**Calculated volume per atom, band gap, density and effective hole mass for crystals of space group Cm**

For 6 crystals of space group Cm, PBEsol calculations in GPAW yield the volume per atom, band gap, density and effective hole mass shown in the table. The calculations say nothing about whether each of these crystals can be made. Some of them exist only on paper.

```
crystal      volume per atom (Å³)  band gap (eV)  density (g/cm³)  hole mass (mₑ)
SiGeSnN4                     10.5            1.1            6.244           0.652
ZnCd4Se3S2                   25.4            0.7            5.345           0.203
AlGa2SbAs2                   24.8            0.6            4.890           0.101
K3Na3Cu6As4                  21.6            0.7            4.163           0.501
Si3Ge2                       21.2            0.4            3.601           0.163
CsK3Se2S4                    28.2            1.1            3.161           1.717
```

In general, where the band gap is larger, the effective hole mass is larger too. Compare AlGa2SbAs2 and Si3Ge2. The band gap of AlGa2SbAs2 is larger, 0.6 eV against 0.4 eV, yet its effective hole mass of 0.101 mₑ is smaller than the 0.163 mₑ of Si3Ge2.